The Debye temperature, elastic constant C12 and mean nearest-neighbour distance tabulated here were calculated for 10 crystals that contain silicon. The calculations used PET-OMat-S and were run in UPET 0.3.1.

<table>
<tr><th>crystal</th><th>structure</th><th>elastic Debye temperature (K)</th><th>C12 (GPa)</th><th>mean nearest-neighbour distance (Å)</th></tr>
<tr><td>Hf2TiSiO8</td><td>I-4m2</td><td>500.0</td><td>88.78</td><td>1.79</td></tr>
<tr><td>TaSi5SnC5</td><td>P3</td><td>595.8</td><td>118.42</td><td>1.99</td></tr>
<tr><td>Co5Ni2SiGe3</td><td>P-6m2</td><td>386.1</td><td>172.49</td><td>2.33</td></tr>
<tr><td>Co3RuSi8</td><td>Pm-3m</td><td>500.1</td><td>143.03</td><td>2.35</td></tr>
<tr><td>ZrFe6Si6</td><td>P6/mmm</td><td>553.3</td><td>152.77</td><td>2.41</td></tr>
<tr><td>Ni5Ru3Si2Ge2</td><td>P3m1</td><td>355.5</td><td>187.91</td><td>2.42</td></tr>
<tr><td>FeCoSiGe</td><td>P4mm</td><td>330.2</td><td>99.16</td><td>2.43</td></tr>
<tr><td>Ca3SiN</td><td>Pm-3m</td><td>473.4</td><td>27.37</td><td>2.60</td></tr>
<tr><td>WSi2</td><td>I4/mmm</td><td>558.3</td><td>153.33</td><td>2.61</td></tr>
<tr><td>SiSn2</td><td>P3m1</td><td>248.8</td><td>25.92</td><td>2.67</td></tr>
</table>

Of the crystals listed, Ni5Ru3Si2Ge2 has the highest elastic constant C12, at 187.91 GPa, and SiSn2 the lowest elastic constant C12, at 25.92 GPa. No clear relationship between the Debye temperature and the elastic constant C12 emerges from this table. Averaged over the 3 crystals that contain germanium, the elastic constant C12 is 153.19 GPa. For the remaining crystals the average is 101.37 GPa.